Distance to the site's neighbours and maximum gap near the Fermi level for point defects in crystals that contain selenium

The table lists the distance to the site's neighbours and maximum gap near the Fermi level of 10 point defects in crystals that contain selenium, calculated with PBE+D3(BJ) in VASP 6.6.1.

```
crystal    crystal structure                      defect  mean distance to neighbours (Å)  max. gap near the Fermi level (eV)
Sb4Te3Se3                 P1  As-doped, cell of 30 atoms                           2.9266                                 0.2
SbSeI                   Pnma   P-doped, cell of 24 atoms                           2.6228                                 1.1
Sb4Se3S3                  Pm   P-doped, cell of 40 atoms                           2.6163                                 0.7
HfSeS                   P2/m   P-doped, cell of 24 atoms                           2.5328                                 0.4
Ga2SeS                   R3m                      25% Cd                           2.5081                                 0.3
Mo3SeS5                   Cm                    6.67% Cl                           2.4930                                 0.7
Mo2SeS3                 Pmm2  Cl-doped, cell of 24 atoms                           2.4834                                 0.6
W4Se7S                  P3m1   V-doped, cell of 36 atoms                           2.4280                                 0.7
W3MoSe3S5                 Cm                       10% P                           2.4209                                 0.5
Mo4SeS7                   Pm  Re-doped, cell of 24 atoms                           2.3922                                 0.6
```

The maximum gap near the Fermi level and the distance to the site's neighbours show no clear relation in this table.